Results for crystals of space group R3m: elastic constant C12, elastic constant C33, elastic constant C13 and minimum optical phonon frequency

Listed are 6 crystals of space group R3m with their elastic constant C12, elastic constant C33, elastic constant C13 and minimum optical phonon frequency, as calculated in UPET with PET-OMat-S.

```
crystal     C12 (GPa)  C33 (GPa)  C13 (GPa)  min. optical phonon at Γ (cm⁻¹)
Hf2Ti2NbN5     161.08        407      198.1                            93.12
MnCo3Ni         78.24        332       40.1                            91.63
KLaTeS          18.70         43       17.0                            81.92
Ti2AlCo         71.77        216       74.0                            85.10
Li2IBr          12.02         27       10.2                            32.86
Be2Cd5S7        46.93        125       42.0                            26.17
```

A tendency showed between elastic constant C33 and minimum optical phonon frequency: the two mostly rose together. The comparison of Be2Cd5S7 with KLaTeS ran the other way. With 125 GPa against 43 GPa, Be2Cd5S7 had the higher elastic constant C33, yet its minimum optical phonon frequency of 26.17 cm⁻¹ was lower than the 81.92 cm⁻¹ of KLaTeS. At the top of the range in minimum optical phonon frequency stood Hf2Ti2NbN5 with 93.12 cm⁻¹, and at the bottom Be2Cd5S7 with 26.17 cm⁻¹.